# Results for crystals of three elements: density, Young's modulus and volume per atom

For 8 crystals of three elements, the density, Young's modulus and volume per atom were calculated with vdW-DF3-opt2 using Quantum ESPRESSO and are given below.

| crystal | density (g/cm³) | Young's modulus (GPa) | volume per atom (Å³) |
|---|---|---|---|
| ScAlO3 (R3c) | 4.031 | 258 | 9.88 |
| GaAgSe2 (P-4m2) | 5.572 | 44 | 25.00 |
| GaInSe3 (P6_3/mmc) | 5.604 | 42 | 24.98 |
| La3MgO (Pm-3m) | 5.761 | 85 | 26.35 |
| GaAgTe2 (P-4m2) | 5.809 | 38 | 30.93 |
| InNiSb (half-Heusler) | 8.060 | 88 | 20.28 |
| PtIrSi (half-Heusler) | 15.276 | 240 | 15.05 |
| Zn2BeS3 (Imm2) | 3.709 | 108 | 17.61 |

Crystals with a higher Young's modulus tend to have a smaller volume per atom. La3MgO departs from this trend: its Young's modulus of 85 GPa exceeds the 42 GPa of GaInSe3, yet its volume per atom of 26.35 Å³ is larger than the 24.98 Å³ of GaInSe3. Crystals that contain gallium, 3 in number, average 41 GPa in Young's modulus, while the rest average 156 GPa.